13 films with (11-20) faces with their electron affinity, ionisation energy and band gap, calculated with optB88-vdW in SIESTA. Crystal structures relaxed with PBEsol before these calculations.

| crystal | crystal structure | film | electron affinity (eV) | ionisation energy (eV) | band gap (eV) |
|---|---|---|---|---|---|
| Si2GeC(11-20) | P3m1 | 3.5 Å | 4.438 | 4.7 | 0.25 |
| Al2GaAs3(11-20) | P3m1 | 6.0 Å | 4.989 | 5.3 | 0.35 |
| GaIn2As3(11-20) | P3m1 | 6.3 Å | 4.609 | 5.1 | 0.45 |
| Pb2SeS(11-20) | P3m1 | 10.4 Å | 4.115 | 4.6 | 0.49 |
| InAgO2(11-20) | R-3m | 6.6 Å | 4.793 | 5.4 | 0.61 |
| Sn2TeS(11-20) | R-3m | 8.5 Å | 3.924 | 4.6 | 0.70 |
| ZrSiC2(11-20) | R3m | 6.6 Å | 2.866 | 3.6 | 0.70 |
| GaInSbAs(11-20) | P3m1 | 8.6 Å | 3.880 | 5.0 | 1.08 |
| ZnSiN2(11-20) | R3m | 9.2 Å | 4.176 | 5.5 | 1.31 |
| AlIn2Sb2N(11-20) | P3m1 | 4.1 Å | 3.559 | 5.1 | 1.58 |
| GaP(11-20) | wurtzite | 7.7 Å | 3.893 | 5.6 | 1.72 |
| MgSe(11-20) | wurtzite | 10.5 Å | 3.439 | 6.5 | 3.03 |
| YAlO3(11-20) | R-3c | 5.3 Å | 2.360 | 6.5 | 4.14 |

YAlO3(11-20) tops the table in band gap with 4.14 eV, and Si2GeC(11-20) comes last with 0.25 eV. On the whole, the larger the electron affinity, the smaller the band gap. An exception is GaP(11-20): its electron affinity is larger than that of ZrSiC2(11-20) (3.893 eV against 2.866 eV), yet its band gap is larger (1.72 eV against 0.70 eV).